### Table of net spin moment per atom and formation energy for crystals that contain arsenic

For 6 crystals that contain arsenic, the net spin moment per atom and formation energy were calculated with PBEsol in SIESTA 5.4.2 and are given in the table. Unlike the other columns, the mean atomic mass is not calculated but taken from the formula.

```
crystal    structure  net moment per atom (μB)  mean atomic mass (u)  formation energy (eV/atom)
AlFeAs2S6        R3m                      0.26                 42.50                       −0.34
FeAs            Pnma                      0.00                 65.38                       −0.20
MnRhBiAs        P3m1                      0.98                110.44                       −0.01
LaCoAs3         C2/m                      0.11                 84.52                       −0.26
Li2Mn2AsP       P4mm                      0.00                 38.28                       −0.54
Mn2AsCl         P3m1                      2.30                 55.06                        0.12
```

- Crystals with a higher formation energy tend to have a larger net spin moment per atom.
- Compared with AlFeAs2S6, FeAs goes against the tendency. Its formation energy is higher (−0.20 eV/atom against −0.34 eV/atom), but its net spin moment per atom is smaller (0.00 μB against 0.26 μB).
- Mn2AsCl has the highest formation energy in the set, 0.12 eV/atom, while Li2Mn2AsP has the lowest formation energy, −0.54 eV/atom.